**Table of electron affinity and band gap for films that contain zinc**

Listed below are the electron affinity and band gap of 9 films that contain zinc. All values were obtained from r2SCAN+D3(BJ) calculations in the unnamed code.

| crystal | crystal structure | film | electron affinity (eV) | band gap (eV) |
|---|---|---|---|---|
| ZnCN2(110) | I-42d | 9.3 Å | 2.7 | 3.6 |
| Zn2SiO4(010) | Pbam | 14.0 Å | 3.2 | 2.6 |
| ZnGeO3(10-11) | R-3 | 12.4 Å | 4.9 | 2.5 |
| ZnAlInO4(11-20) | R3m | 8.2 Å | 4.0 | 2.3 |
| ZnO(100) | P4_2/mnm | 5.5 Å | 3.6 | 1.8 |
| ZnP2(100) | Pna2_1 | 4.6 Å | 3.4 | 1.8 |
| NaScZn4N4(100) | P2/m | 11.5 Å | 2.5 | 1.2 |
| Zn2GeSnAs4(100) | I-4 | 11.5 Å | 4.6 | 0.6 |
| MgZn2N2(10-11) | P-3m1 | 5.1 Å | 3.2 | 0.5 |

Sorting the crystals by electron affinity does not produce any clear ordering in band gap. The 3 crystals that contain nitrogen have a mean electron affinity of 2.8 eV, compared with 4.0 eV for the others. ZnGeO3(10-11) has the largest electron affinity of all entries, 4.9 eV, while NaScZn4N4(100) has the smallest electron affinity, 2.5 eV.